**Band gaps of crystals of space group P3m1 that contain phosphorus**

We calculated the band gaps of 13 crystals of space group P3m1 that contain phosphorus with PBE, using VASP 6.6.1, and collected the results in the table below. Before the calculations, each structure was relaxed with PBEsol. The mean atomic mass comes straight from the formula, not from the calculations.

```
crystal      band gap (eV)  mean atomic mass (u)
Ga6AsP5               1.33                    54
AlGa3P2N2             0.00                    41
CrFeAsP               0.00                    53
Sr2PH                 1.59                    52
AlInP2                1.50                    51
Li2Al2P2IBr           0.00                    42
AlTlAsP               0.21                    84
AlGa5SbP5             0.00                    54
B2PN                  0.25                    17
GaInP2                0.73                    62
Al2GaP3               1.56                    36
In2AsP                0.15                    84
Al3GaP2N2             0.00                    30
```

In the table, 3 crystals contain nitrogen. Their mean band gap is 0.08 eV, compared with 0.71 eV for the rest. In this set, the band gap and the mean atomic mass seem to vary independently of each other. With PBE, band gaps usually come out smaller than in measurements. These calculations do not show whether all of these crystals can be made. Some of them exist only on paper.